The table below lists the surface energy and mean nearest-neighbour distance of 10 films that contain gallium, all calculated with SevenNet-0 in SevenNet 0.13.0.

| crystal | crystal structure | film | surface energy (J/m²) | mean nearest-neighbour distance (Å) |
|---|---|---|---|---|
| AlGaO3(100) | C2/m | 17.7 Å | 0.43 | 1.8205 |
| GaN(001) | rock salt | 6.3 Å | 0.56 | 2.0733 |
| GaBAs2(11-20) | R3m | 7.4 Å | 0.30 | 2.1614 |
| GaAlP2(100) | P-4m2 | 5.8 Å | 0.78 | 2.3426 |
| GaP(10-10) | wurtzite | 13.3 Å | 0.63 | 2.3505 |
| Ga2AsP(11-20) | P3m1 | 3.9 Å | 0.48 | 2.3614 |
| AlGa5As6(010) | Cm | 18.3 Å | 0.54 | 2.4707 |
| Al2Ga3Sb4As(100) | Imm2 | 8.6 Å | 0.41 | 2.5986 |
| GaTlSe2(100) | I4/mcm | 4.0 Å | 0.13 | 2.6734 |
| YGaPb(10-10) | P-62m | 6.6 Å | 0.75 | 2.9482 |

For these crystals, the mean nearest-neighbour distance and the surface energy appear to vary independently of each other. If we split the table, the 3 crystals that contain phosphorus come to a mean surface energy of 0.63 J/m², against 0.45 J/m² for all others.